## Crystals of space group C2: computed Poisson's ratio and mean nearest-neighbour distance

The table lists 15 crystals of space group C2. For each, the Poisson's ratio and mean nearest-neighbour distance come from SevenNet-0 calculations run in SevenNet.

```
crystal         Poisson's ratio  mean nearest-neighbour distance (Å)
Ni2Pt2RhRu                0.394                               2.6153
TaNb3N4                   0.301                               2.2319
Zr6Hf4VAlN12              0.343                               2.1937
Zn3Cd6HgTe8Se2            0.368                               2.7269
AlGa2Ag3Se6               0.369                               2.5083
Ge2Se3S                   0.267                               2.3304
Co4RuMo3                  0.404                               2.3993
Si3Ge3N8                  0.279                               1.7716
GeSn3F8                   0.195                               2.0730
Li2Ga2SeS3                0.287                               2.3579
Li2Ga2TeS3                0.316                               2.3852
HfSi3Ge2N8                0.294                               1.7772
In2Ag2Se3S                0.382                               2.5821
Li2Ga2Se3S                0.293                               2.4040
TiGe2O6                   0.189                               1.7633
```

Crystals with a larger mean nearest-neighbour distance mostly have a higher Poisson's ratio as well, though not without exceptions. Not every pair follows the tendency. Zn3Cd6HgTe8Se2 has a larger mean nearest-neighbour distance than Co4RuMo3 (2.7269 Å against 2.3993 Å), yet its Poisson's ratio of 0.368 is lower than the 0.404 of Co4RuMo3. Averaged over the 5 crystals that contain germanium, the Poisson's ratio is 0.245, against 0.346 for the rest.